Using SIESTA 5.4.2 at the PBE+D3 level, we obtain the distance to the site's neighbours and maximum gap near the Fermi level of 9 point defects in crystals that contain sulfur, listed in the table.

| crystal | crystal structure | defect | mean distance to neighbours (Å) | max. gap near the Fermi level (eV) |
|---|---|---|---|---|
| ZnHgS2 | P3m1 | 4.17% Sb | 2.6356 | 0.27 |
| Cu2ZnSnS4 | I-4 | 6.25% Cl | 2.5836 | 0.35 |
| Cd4Se3S | Cm | 16.7% As | 2.6029 | 0.59 |
| SnSeS | P-3m1 | I-doped, cell of 24 atoms | 3.0724 | 0.74 |
| Cd4SeS3 | P-43m | P-doped, cell of 32 atoms | 2.5048 | 0.92 |
| Ga2SeS | R3m | Te-doped, cell of 28 atoms | 2.6729 | 0.98 |
| Sb2S3 | – | 3.7% I, sheet | 3.1698 | 1.01 |
| Zn2CdS3 | I-4m2 | In-doped, cell of 30 atoms | 2.6290 | 1.54 |
| Zn2SeS | R3m | 14.3% P | 2.3163 | 1.71 |

In this table the distance to the site's neighbours and the maximum gap near the Fermi level show no clear relation. The distance to the site's neighbours spans from 2.3163 Å for Zn2SeS with 14.3% P to 3.1698 Å for Sb2S3 with 3.7% I.